Fluorine-doped crystals: maximum gap near the Fermi level, distance to the site's neighbours, substitution energy and change in volume per atom

Calculated with PBEsol in VASP, the maximum gap near the Fermi level, distance to the site's neighbours, substitution energy and change in volume per atom of 13 fluorine-doped crystals are collected in the table below.

| crystal | crystal structure | defect | max. gap near the Fermi level (eV) | mean distance to neighbours (Å) | substitution energy (eV) | change in volume (%) |
|---|---|---|---|---|---|---|
| MgZnO2 | P-6m2 | F-doped, cell of 32 atoms | 1.07 | 2.18 | 0.47 | 2.0 |
| LiTaO3 | Cmcm | F-doped, cell of 30 atoms | 3.22 | 2.06 | 1.15 | 0.2 |
| ZrTiO4 | C2/m | F-doped, cell of 36 atoms | 2.84 | 2.13 | 0.29 | 0.6 |
| ZrO2 | P4_2/mnm | F-doped, cell of 24 atoms | 3.72 | 2.28 | 1.07 | 1.1 |
| LiAlO2 | R-3m | F-doped, −0.75% biaxial strain in the (0001) plane, cell of 28 atoms | 4.82 | 2.13 | 3.88 | 2.7 |
| TiO2 | P4_2/mnm | F-doped, −1.2% biaxial strain in the (001) plane, cell of 24 atoms | 2.12 | 2.11 | -0.35 | 0.6 |
| MgO | rock salt | F-doped, cell of 32 atoms | 4.09 | 2.22 | 2.81 | 3.5 |
| TaNbO5 | Pmc2_1 | F-doped, cell of 28 atoms | 2.00 | 2.23 | -0.03 | 1.1 |
| ZrHfO4 | Pc | F-doped, cell of 24 atoms | 3.77 | 2.19 | 1.30 | 0.7 |
| Li3PO4 | Pmn2_1 | F-doped, cell of 32 atoms | 2.42 | 1.80 | 1.98 | 2.5 |
| YNbSi2O8 | I-4 | F-doped, cell of 24 atoms | 2.70 | 1.96 | 0.43 | 2.5 |
| Ba3ZrTi2O9 | Cmm2 | F-doped, cell of 30 atoms | 2.35 | 2.18 | -0.18 | 0.2 |
| SiO2 | I-42d | F-doped, cell of 24 atoms | 4.49 | 1.88 | 3.82 | 3.7 |

As a rule, a larger maximum gap near the Fermi level goes with a higher substitution energy in this table, though not in every case. Compared with F-doped Li3PO4, F-doped ZrO2 has the larger maximum gap near the Fermi level (3.72 eV against 2.42 eV), yet its substitution energy, at 1.07 eV against 1.98 eV, is lower.

Similarly, the maximum gap near the Fermi level of F-doped Ba3ZrTi2O9 (2.35 eV) is larger than that of F-doped MgZnO2 (1.07 eV), and yet the substitution energy of F-doped Ba3ZrTi2O9, -0.18 eV, is lower than the 0.47 eV of F-doped MgZnO2. The 3 crystals that contain titanium have a mean substitution energy of -0.08 eV, the others one of 1.69 eV. The highest substitution energy in the table belongs to F-doped LiAlO2 (3.88 eV), the lowest to F-doped TiO2 (-0.35 eV).